# Mean nearest-neighbour distance and band gap of crystals that contain calcium

The table lists the mean nearest-neighbour distance and band gap of 16 crystals that contain calcium. All values were calculated with r2SCAN in the unnamed code.

| crystal | mean nearest-neighbour distance (Å) | band gap (eV) |
|---|---|---|
| Ca3Ag3AsP2 (P-62c) | 2.7702 | 0.0 |
| Ca6Ag6SbAsP4 (P-6) | 2.7931 | 0.0 |
| Ca3MgO (Pm-3m) | 2.6850 | 0.0 |
| Ca2Cr2O5 (P4/mmm) | 2.0464 | 0.0 |
| SrCaGe2O6 (P4/mmm) | 2.0378 | 1.3 |
| Ca4LiB3N6 (Im-3m) | 1.7410 | 2.7 |
| CaTe (NiAs type) | 3.2027 | 2.1 |
| BaCaLi2Bi2 (P-3m1) | 3.0650 | 0.6 |
| Ca3NbO4 (Pm-3m) | 2.3324 | 0.0 |
| CaY6Au (P-6m2) | 3.4195 | 0.0 |
| CaCuS2 (P4/mmm) | 2.4667 | 0.0 |
| CaCdBiF (P4/nmm) | 2.7108 | 0.6 |
| SrCaNb2O6 (P4/mmm) | 2.1738 | 0.0 |
| Ca3Au3Sb2P (P-6) | 2.7977 | 0.0 |
| CaGeCO (P3m1) | 2.0444 | 0.0 |
| CaAl2Te4 (P-42m) | 2.7012 | 1.6 |

Among these crystals, the mean nearest-neighbour distance of CaY6Au is largest, at 3.4195 Å. The mean nearest-neighbour distance of Ca4LiB3N6 is smallest, at 1.7410 Å. In this table, the mean nearest-neighbour distance says little about the band gap. Ca3MgO and CaAl2Te4 have nearly the same mean nearest-neighbour distance (2.6850 Å and 2.7012 Å). Their band gap differs clearly: 0.0 eV against 1.6 eV.